We calculate the distance to the site's neighbours and change in volume per atom of 7 point defects in crystals that contain nitrogen with PBEsol in VASP and collect the values in the table below.

| crystal | crystal structure | defect | mean distance to neighbours (Å) | change in volume (%) |
|---|---|---|---|---|
| AlGa5N6 | P3m1 | 16.7% O | 2.0313 | 2.81 |
| Al2InN3 | P3m1 | O-doped, cell of 36 atoms | 2.0851 | -0.15 |
| ScIn3N4 | P3m1 | O-doped, cell of 32 atoms | 2.1780 | 0.61 |
| Nb2VN3 | P-6m2 | 25% Ta | 2.1956 | 0.09 |
| Ti3VC2N2 | R3m | 12.5% S | 2.3124 | 3.08 |
| AlGaPN | P3m1 | 12.5% Pb | 2.3536 | 3.44 |
| WN | P6_3/mmc | 6.25% Bi | 2.3863 | 3.45 |

Of all entries, WN with 6.25% Bi reaches the largest change in volume per atom (3.45 %), while O-doped Al2InN3 stays at the smallest (-0.15 %). In most pairs of crystals, the one with the larger change in volume per atom also has the larger distance to the site's neighbours. AlGa5N6 with 16.7% O and Nb2VN3 with 25% Ta go against this tendency: AlGa5N6 with 16.7% O has the larger change in volume per atom (2.81 % against 0.09 %), yet its distance to the site's neighbours is smaller (2.0313 Å against 2.1956 Å).